This table covers 10 sheets that contain tellurium. Its columns hold the mean nearest-neighbour distance and ionisation energy, which we obtain from PBE+D3(BJ) calculations in VASP.

```
crystal                       form  mean nearest-neighbour distance (Å)  ionisation energy (eV)
MnBi2Te4      parallel, Te over Bi                                 2.97                   4.567
BiSbTeSe2     parallel, Se over Te                                 2.90                   5.293
Sb2Te2O                   2 layers                                 2.51                   4.493
BiSbTe2S                  2 layers                                 2.96                   4.910
BiSb7Te12             single layer                                 3.02                   4.957
Sb2Te2Se                  3 layers                                 2.95                   4.642
InTe       turned 180°, Te over Te                                 2.82                   5.179
PtTe2                 single layer                                 2.69                   4.670
In2Te5                    2 layers                                 2.83                   4.942
GaTe                      3 layers                                 2.56                   4.769
```

Knowing the ionisation energy of a crystal in this table tells us little about its mean nearest-neighbour distance. BiSb7Te12 has the largest mean nearest-neighbour distance in the table, 3.02 Å, and Sb2Te2O has the smallest mean nearest-neighbour distance, 2.51 Å.